**Crystals that contain titanium: density, density of states near the Fermi level and volume per atom**

I calculated the density, density of states near the Fermi level and volume per atom of 9 crystals that contain titanium with r2SCAN, using GPAW, and collected the results in the table below. The mean atomic mass follows from the chemical formula alone, so it is not a computed result.

<table>
<tr><th>crystal</th><th>density (g/cm³)</th><th>DOS within 0.2 eV of the Fermi level (states/eV per atom)</th><th>volume per atom (Å³)</th><th>mean atomic mass (u)</th></tr>
<tr><td>TiTa3Mo4 (Cmm2)</td><td>12.16</td><td>0.900</td><td>16.63</td><td>121.8</td></tr>
<tr><td>TiTaNb2Cu4 (P4mm)</td><td>9.32</td><td>0.724</td><td>14.89</td><td>83.6</td></tr>
<tr><td>Ti3Ta2Cu5 (P3m1)</td><td>9.17</td><td>0.935</td><td>14.91</td><td>82.3</td></tr>
<tr><td>TiNb2NiCu6 (P4mm)</td><td>8.43</td><td>0.752</td><td>13.26</td><td>67.4</td></tr>
<tr><td>TiNbPb2O6 (P4/mmm)</td><td>8.46</td><td>0.240</td><td>12.78</td><td>65.1</td></tr>
<tr><td>TiTaN2 (P3m1)</td><td>8.51</td><td>0.685</td><td>12.53</td><td>64.2</td></tr>
<tr><td>Ti2Mo2CN (I-4m2)</td><td>6.86</td><td>0.807</td><td>12.66</td><td>52.3</td></tr>
<tr><td>TiNbMoN3 (Amm2)</td><td>7.59</td><td>0.096</td><td>10.16</td><td>46.5</td></tr>
<tr><td>NaTiO3 (P4mm)</td><td>3.02</td><td>0.557</td><td>13.09</td><td>23.8</td></tr>
</table>

I see a tendency for crystals with a higher density of states near the Fermi level to have a larger volume per atom too, with some exceptions. Against this tendency, the volume per atom of TiTaN2 (12.53 Å³) is smaller than that of TiNbPb2O6 (12.78 Å³), although TiTaN2 has a higher density of states near the Fermi level (0.685 states/eV per atom against 0.240 states/eV per atom). Of the crystals in the table, 4 contain niobium. Their mean density of states near the Fermi level is 0.453 states/eV per atom, while the others average 0.777 states/eV per atom. In this table Ti3Ta2Cu5 reaches the highest density of states near the Fermi level, 0.935 states/eV per atom, while TiNbMoN3 has the lowest density of states near the Fermi level, 0.096 states/eV per atom.

Calculations of this kind do not show whether all of these crystals can be made, and some of them exist only on paper.